The table lists energy above the bulk, band gap and layer spacing for 7 sheets that contain indium. All values are calculated with LDA in SIESTA.

| crystal | form | energy above the bulk (J/m²) | band gap (eV) | layer spacing (Å) |
|---|---|---|---|---|
| Ga2In2SeS3 | 2 layers | 0.19 | 1.5 | 7.8832 |
| GaIn3S4 | 2 layers | 0.24 | 1.5 | 7.8058 |
| InS | 4 layers | 0.26 | 1.0 | 7.8342 |
| InTe | 2 layers | 0.22 | 1.0 | 8.5901 |
| In2SeS | 4 layers | 0.25 | 0.7 | 8.0108 |
| GaIn2S4 | 2 layers | 0.29 | 0.0 | 12.3835 |
| ZnIn2S4 | 2 layers | 0.71 | 0.0 | 12.1133 |

Layer spacing is largest for GaIn2S4 (12.3835 Å) and smallest for GaIn3S4 (7.8058 Å). Mostly, a crystal with a larger band gap has a smaller layer spacing. Against the trend, Ga2In2SeS3 has a larger band gap than InS, 1.5 eV against 1.0 eV, while its layer spacing of 7.8832 Å is larger than the 7.8342 Å of InS.